The table below lists the electron affinity and band gap of 6 films that contain yttrium, as calculated with r2SCAN in the unnamed code. All structures had first been relaxed with PBEsol, and the calculations were then done on them.

| crystal | crystal structure | film | electron affinity (eV) | band gap (eV) |
|---|---|---|---|---|
| Y2Sc2Si3(11-20) | P-6m2 | 4.7 Å | 3.363 | 0.17 |
| YScInN3(11-20) | P3m1 | 5.0 Å | 2.895 | 0.73 |
| Na2CeYSe4(010) | C2/m | 4.2 Å | 3.106 | 0.93 |
| LaLuY2O6(11-20) | P3m1 | 7.4 Å | 1.154 | 3.22 |
| Y2O3(100) | C2/m | 18.2 Å | 1.255 | 4.14 |
| YAlO3(11-20) | R-3c | 10.5 Å | 2.052 | 4.77 |

- Of all the crystals listed, Y2Sc2Si3(11-20) has the largest electron affinity (3.363 eV) and LaLuY2O6(11-20) the smallest (1.154 eV).
- As a rule, though not always, the crystals whose band gap is larger are those whose electron affinity is smaller.
- Not every pair fits, however. For YAlO3(11-20) and LaLuY2O6(11-20) the band gap is 4.77 eV and 3.22 eV, and the electron affinity is 2.052 eV and 1.154 eV, so the larger band gap here goes with the larger electron affinity.